We report calculated density, formation energy and volume per atom for 12 crystals that contain sulfur. Calculations used PBEsol in Quantum ESPRESSO. The mean atomic mass is not a calculated quantity. It follows directly from the chemical formula.

| crystal | mean atomic mass (u) | density (g/cm³) | formation energy (eV/atom) | volume per atom (Å³) |
|---|---|---|---|---|
| Ba2SO (Cc) | 80.68 | 4.82 | -2.24 | 27.81 |
| LiZr2S4 (C2/m) | 45.38 | 3.84 | -1.64 | 19.63 |
| Na2CaZrS4 (Pc) | 38.19 | 3.04 | -1.58 | 20.86 |
| BaSnSO6 (F-43m) | 42.68 | 5.81 | -1.29 | 12.19 |
| Sr2CdWS6 (I4/m) | 66.39 | 4.94 | -1.03 | 22.31 |
| CaLaNi2S6 (Fm-3m) | 48.87 | 4.53 | -0.93 | 17.93 |
| TiMnS4 (P2_1/c) | 38.51 | 4.11 | -0.76 | 15.56 |
| Cd6TeS5 (P3m1) | 80.20 | 5.07 | -0.56 | 26.26 |
| Cd4TeSe2S (Cm) | 95.91 | 5.54 | -0.51 | 28.73 |
| Pb5TeSe2S2 (I4mm) | 138.57 | 8.09 | -0.48 | 28.45 |
| ZnCu2GeSe2S2 (C2) | 60.90 | 5.14 | -0.41 | 19.67 |
| Hg4TeS3 (P-43m) | 128.27 | 7.70 | -0.14 | 27.65 |

The volume per atom of Cd4TeSe2S, 28.73 Å³, is the maximum of the set. The minimum, 12.19 Å³, belongs to BaSnSO6. A higher mean atomic mass is mostly accompanied by a larger volume per atom.

For CaLaNi2S6 and Na2CaZrS4 the trend does not hold: CaLaNi2S6 has the higher mean atomic mass (48.87 u, 38.19 u for Na2CaZrS4), and its volume per atom of 17.93 Å³ is smaller than the 20.86 Å³ of Na2CaZrS4. Averaged over the 4 crystals that contain tellurium, the volume per atom is 27.77 Å³. The other crystals average 19.50 Å³.